# Data memo: electron affinity and minimum direct gap of films with (10-10) faces

The table lists the electron affinity and minimum direct gap of 6 films with (10-10) faces, calculated with revPBE in GPAW 26.7.0. Structural relaxation was done separately, with PBE, prior to these calculations.

```
crystal          crystal structure              film  electron affinity (eV)  minimum direct gap (eV)
BeTe(10-10)               wurtzite            13.8 Å                   2.079                      3.1
C(10-10)                  P6_3/mmc  17.4 Å, H-capped                   0.884                      1.8
MgCd2Se3(10-10)             P6_3mc             7.5 Å                   4.064                      1.7
CdS(10-10)                wurtzite            10.9 Å                   4.381                      1.6
InP(10-10)                wurtzite            14.6 Å                   4.153                      0.9
GaP(10-10)                wurtzite            10.1 Å                   3.574                      1.7
```

Crystals with a larger minimum direct gap mostly have a smaller electron affinity. The tendency does not hold for BeTe(10-10) and C(10-10). Although BeTe(10-10) has the larger minimum direct gap, 3.1 eV against 1.8 eV, its electron affinity of 2.079 eV is larger than the 0.884 eV of C(10-10).